### Shortest interatomic distance and band gap calculated for crystals of space group Fm-3m

For 12 crystals of space group Fm-3m, the shortest interatomic distance and band gap are given in the following table. The values were obtained from calculations with r2SCAN in the unnamed code. The column of mean atomic mass was not produced by the calculations. It is simply worked out from the formula.

```
crystal    shortest distance (Å)  band gap (eV)  mean atomic mass (u)
Be2Si                       2.29            0.0                    15
Mg2OsH6                     1.68            3.8                    27
K2NaYF6                     2.15            7.3                    30
K2PtH6                      1.64            4.4                    31
Rb2InAgF6                   2.07            2.4                    51
KRb2TlF6                    2.16            4.5                    53
Ba2CaTeO6                   1.93            4.2                    54
NaScTl2F6                   2.02            5.0                    59
Cs2AgBiF6                   2.26            3.2                    70
Nb3Ru                       2.79            0.0                    95
MoTe2                       2.88            0.0                   117
Cs3Bi                       4.06            0.8                   152
```

A larger shortest interatomic distance mostly goes with a smaller band gap in this table, but not in every case. Not all crystals follow the trend, as K2NaYF6 and Mg2OsH6 show. The shortest interatomic distance is larger for K2NaYF6 (2.15 Å versus 1.68 Å), but the band gap of K2NaYF6, 7.3 eV, is larger than that of Mg2OsH6, 3.8 eV. The shortest interatomic distance ranges from 1.64 Å for K2PtH6 to 4.06 Å for Cs3Bi.

Calculations like these are not able to show that every one of these crystals can be made. A number of them exist only on paper.